Using LDA as implemented in VASP, the defect formation energy and maximum shift of a host atom of 10 point defects in crystals that contain antimony were calculated. The results are shown below.

| crystal | crystal structure | defect | defect formation energy (eV) | max. shift of a host atom (Å) |
|---|---|---|---|---|
| Ga6Sb5P | Cm | Ga-on-Sb antisite (site 5 of 5), cell of 24 atoms | 0.9 | 0.195 |
| AlInSbP | R3m | In-on-Al antisite, cell of 28 atoms | 0.2 | 0.158 |
| KMgSb | P4/nmm | H interstitial, cell of 25 atoms | 1.3 | 0.099 |
| GeSb2Te3Se | – | Se vacancy, sheet, cell of 27 atoms | 1.8 | 0.199 |
| Li6SbAs | R-3m | Sb vacancy, cell of 31 atoms | 3.7 | 0.224 |
| In2SbP | P-4m2 | P-on-In antisite (next to 4 P), cell of 32 atoms | 2.0 | 0.212 |
| Al2InSb2As | I-4m2 | In interstitial, cell of 31 atoms | 2.1 | 0.286 |
| BiSb3Te4S2 | Cm | Te-on-S antisite (3-fold site), cell of 30 atoms | 0.3 | 0.103 |
| TaSbO5 | Pm | O vacancy (next to 2 Sb and 1 Ta), cell of 27 atoms | 4.0 | 0.243 |
| In5SbAs2P2 | R3m | In vacancy (site 5 of 5), cell of 29 atoms | 1.6 | 0.649 |

- The In vacancy in In5SbAs2P2 shows the largest maximum shift of a host atom in the table (0.649 Å), while the smallest belongs to the H interstitial in KMgSb (0.099 Å).
- Crystals with a larger maximum shift of a host atom mostly also have a higher defect formation energy.
- Not every pair follows the pattern. For the In vacancy in In5SbAs2P2 and the Sb vacancy in Li6SbAs, the maximum shifts of a host atom are 0.649 Å and 0.224 Å, so the In vacancy in In5SbAs2P2 has the larger maximum shift of a host atom, yet the defect formation energies are 1.6 eV and 3.7 eV, and the defect formation energy of the In vacancy in In5SbAs2P2 is the lower one.
- Likewise, the In-on-Al antisite in AlInSbP has a larger maximum shift of a host atom than the H interstitial in KMgSb (0.158 Å and 0.099 Å), and yet the defect formation energy of the In-on-Al antisite in AlInSbP, 0.2 eV, is lower than that of the H interstitial in KMgSb, 1.3 eV.
- For the 3 crystals in the table that contain arsenic, the mean maximum shift of a host atom comes to 0.386 Å. The remaining crystals have a mean of 0.173 Å.